Here are 16 crystals of space group C2/m with their shear modulus and transverse speed of sound. The values were calculated with PET-MAD-S 1.6+D3(BJ), using UPET. I should add that the mean atomic mass was not calculated in the runs. You get it from the formula alone.

```
crystal	shear modulus (GPa)	transverse speed of sound (km/s)	mean atomic mass (u)
Sb4Te5Se	17.56	1.7	120
Sb2Te2Se	17.77	1.7	116
Rb4PdPtC4	16.86	1.9	69
Rb5KF6	15.20	2.0	48
NaIn2AgS4	21.40	2.1	61
ZrHfMo4O16	27.81	2.4	41
Li2InBiS4	32.31	2.6	58
RbK5F6	20.31	2.7	33
CaNb2O6	48.53	3.3	36
Cs2NbW2SbO12	84.89	3.7	58
Al4RuOs	128.95	4.0	67
Y2Sc2InN5	119.43	4.5	45
Sc5In2N7	136.66	4.9	39
Sc4GaN5	148.70	5.5	32
Sc2Al2GaN5	171.74	5.9	28
Sc5AlN6	170.57	6.3	28
```

Sc2Al2GaN5 has the highest shear modulus in the table, at 171.74 GPa. The lowest shear modulus belongs to Rb5KF6, at 15.20 GPa. As a rough guide, the crystals whose transverse speed of sound is higher are mostly also the ones whose shear modulus is higher. An example that does not fit is Rb5KF6, whose transverse speed of sound of 2.0 km/s is higher than the 1.7 km/s of Sb2Te2Se, while its shear modulus, at 15.20 GPa, is lower than the 17.77 GPa of Sb2Te2Se.